# Computed values for crystals of two elements: density of states near the Fermi level and mean nearest-neighbour distance

The table covers 9 crystals of two elements. Its columns give the density of states near the Fermi level and mean nearest-neighbour distance, as calculated with LDA in VASP 6.6.1. The mean atomic mass depends only on the formula. The calculations do not affect it.

<table>
<tr><th>crystal</th><th>mean atomic mass (u)</th><th>DOS within 0.2 eV of the Fermi level (states/eV per atom)</th><th>mean nearest-neighbour distance (Å)</th></tr>
<tr><td>TaW2 (Fmmm)</td><td>182.88</td><td>0.43</td><td>2.7065</td></tr>
<tr><td>W2Te (P-3m1)</td><td>165.09</td><td>0.86</td><td>2.7193</td></tr>
<tr><td>W2Si (P-31m)</td><td>131.92</td><td>0.40</td><td>2.4036</td></tr>
<tr><td>CuAu (Amm2)</td><td>130.26</td><td>0.24</td><td>2.5725</td></tr>
<tr><td>LaAg (CsCl type)</td><td>123.39</td><td>1.08</td><td>3.2104</td></tr>
<tr><td>LaZn (CsCl type)</td><td>102.14</td><td>0.96</td><td>3.1610</td></tr>
<tr><td>MoP2 (Cmc2_1)</td><td>52.63</td><td>0.16</td><td>2.2578</td></tr>
<tr><td>TiSi (Pnma)</td><td>37.98</td><td>0.29</td><td>2.4523</td></tr>
<tr><td>TiB (Pnma)</td><td>29.34</td><td>0.51</td><td>2.0539</td></tr>
</table>

Crystals with a higher density of states near the Fermi level mostly have a larger mean nearest-neighbour distance as well. Compare TiB and CuAu. The density of states near the Fermi level is 0.51 states/eV per atom for TiB and 0.24 states/eV per atom for CuAu. The mean nearest-neighbour distance is 2.0539 Å for TiB and 2.5725 Å for CuAu. So TiB has the higher density of states near the Fermi level but the smaller mean nearest-neighbour distance. The lowest density of states near the Fermi level is found for MoP2, with 0.16 states/eV per atom. The highest is found for LaAg, with 1.08 states/eV per atom.